The table lists the ionisation energy and electron affinity of 9 films that contain antimony. All values were calculated with PBE+D3 in CP2K 2026.2. PBE was used for the preceding structure relaxation.

```json
[
  {"crystal": "CuSbS2(010)", "crystal structure": "Pnma", "film": "5.7 Å", "ionisation energy (eV)": 4.978, "electron affinity (eV)": 4.135},
  {"crystal": "Al5Ga5In5Sb6As9(010)", "crystal structure": "–", "film": "10 Å, Sb at the surface", "ionisation energy (eV)": 4.339, "electron affinity (eV)": 4.063},
  {"crystal": "InAlSb2(11-20)", "crystal structure": "R3m", "film": "4.5 Å", "ionisation energy (eV)": 4.964, "electron affinity (eV)": 3.731},
  {"crystal": "Al3Ga3Sb3As2P(10-10)", "crystal structure": "P31m", "film": "6.3 Å", "ionisation energy (eV)": 4.947, "electron affinity (eV)": 4.546},
  {"crystal": "GaInSb2(11-20)", "crystal structure": "P3m1", "film": "4.5 Å", "ionisation energy (eV)": 5.033, "electron affinity (eV)": 3.689},
  {"crystal": "Na3Li3Sb2(11-20)", "crystal structure": "P3m1", "film": "12.7 Å", "ionisation energy (eV)": 3.556, "electron affinity (eV)": 2.801},
  {"crystal": "Sb4Te3Se3(110)", "crystal structure": "C2/m", "film": "3.5 Å", "ionisation energy (eV)": 5.009, "electron affinity (eV)": 4.880},
  {"crystal": "MgAgSb(100)", "crystal structure": "P4/nmm", "film": "4.5 Å", "ionisation energy (eV)": 3.659, "electron affinity (eV)": 3.618},
  {"crystal": "KSb(010)", "crystal structure": "P2_1/c", "film": "10.6 Å", "ionisation energy (eV)": 3.135, "electron affinity (eV)": 3.077}
]
```

The highest ionisation energy here is 5.033 eV, for GaInSb2(11-20). The lowest is 3.135 eV, for KSb(010). A larger electron affinity usually goes with a higher ionisation energy here. This is a tendency, not a strict rule. Al3Ga3Sb3As2P(10-10) has a larger electron affinity than GaInSb2(11-20), at 4.546 eV against 3.689 eV. Yet its ionisation energy is lower, at 4.947 eV against 5.033 eV.